## Crystals of space group Pm, minimum direct gap and effective electron mass

For 8 crystals of space group Pm I calculated the minimum direct gap and effective electron mass with rSCAN, using VASP. The results are in the table below. I used structures that had already been relaxed with PBE. The mean atomic mass needs no calculation and follows directly from each formula.

```
crystal,minimum direct gap (eV),electron mass (mₑ),mean atomic mass (u)
YAl3O6,4.2,0.749,26.58
Al2Ga6P7N,1.0,0.203,43.95
ScAl3O6,3.7,0.636,22.19
Al3GaO6,3.8,0.352,24.67
SiGeSnN4,1.9,0.275,39.35
SiGe3SnPbN8,1.0,0.237,48.85
Al3BiO6,0.7,0.794,38.59
Ge5SnN8,1.8,0.214,42.42
```

Where the effective electron mass is larger, the mean atomic mass is usually lower. One exception is Al3BiO6: its effective electron mass is larger than that of ScAl3O6 (0.794 mₑ against 0.636 mₑ), yet its mean atomic mass is higher (38.59 u against 22.19 u). Mean effective electron mass: 0.633 mₑ for the 4 crystals that contain oxygen, 0.232 mₑ for all others.